Crystals that contain gallium: elastic constant C33, Debye temperature and mean nearest-neighbour distance

This table lists the elastic constant C33, Debye temperature and mean nearest-neighbour distance of 9 crystals that contain gallium, calculated with SevenNet-l3i5 in SevenNet 0.13.0.

| crystal | structure | C33 (GPa) | elastic Debye temperature (K) | mean nearest-neighbour distance (Å) |
|---|---|---|---|---|
| Ga2Ru | P4/mmm | 241.18 | 310.62 | 2.555 |
| GaInP2 | P3m1 | 125.88 | 325.87 | 2.441 |
| LuGaO3 | P6_3cm | 306.29 | 453.31 | 1.997 |
| GaInCdSe4 | I-4 | 43.45 | 189.38 | 2.518 |
| GaAlP2 | P-4m2 | 114.89 | 432.22 | 2.377 |
| GaInAs2 | P3m1 | 89.89 | 241.67 | 2.557 |
| GaHgSbS | R3m | 71.46 | 177.66 | 2.502 |
| Ga5BiSb4 | R3m | 52.89 | 176.44 | 2.684 |
| YScGaN3 | P3m1 | 342.09 | 529.24 | 2.262 |

- Of the crystals listed, YScGaN3 has the highest Debye temperature (529.24 K) and Ga5BiSb4 the lowest (176.44 K).
- A higher Debye temperature goes, for most of the crystals, with a higher elastic constant C33.
- GaAlP2 and Ga2Ru run against the tendency: with a Debye temperature of 432.22 K against 310.62 K, GaAlP2 has the higher Debye temperature, whereas its elastic constant C33, 114.89 GPa against 241.18 GPa, is lower.